## Calculated volume per atom, density and minimum direct gap for crystals that contain phosphorus

The table gives calculated volume per atom, density and minimum direct gap for 10 crystals that contain phosphorus. The calculations were done in Quantum ESPRESSO at the WC level. The mean atomic mass column is simply worked out from each formula.

```
crystal,structure,mean atomic mass (u),volume per atom (Å³),density (g/cm³),minimum direct gap (eV)
LiMgP,half-Heusler,20.7,18.0,1.9,2.33
Al2InP3,P3m1,43.6,22.2,3.3,1.79
GaP,zinc blende,50.3,20.2,4.1,1.71
AlBPN,P3m1,20.7,11.5,3.0,1.24
Ga3InP4,P-43m,56.0,21.5,4.3,1.10
K3P,Fm-3m,37.1,30.1,2.0,1.07
B2PN,Pmc2_1,16.7,8.6,3.2,0.87
GaInP2,P3m1,61.6,22.7,4.5,0.60
LiCdP,half-Heusler,50.1,18.5,4.5,0.58
Ga3P2N,I-4m2,47.5,16.9,4.7,0.18
```

Crystals with a larger minimum direct gap mostly have a lower density. One case that goes against this is Al2InP3 compared with K3P. With a minimum direct gap of 1.79 eV against 1.07 eV, Al2InP3 has the larger minimum direct gap, but its density of 3.3 g/cm³ is higher than the 2.0 g/cm³ of K3P. The minimum direct gap ranges from 0.18 eV for Ga3P2N up to 2.33 eV for LiMgP.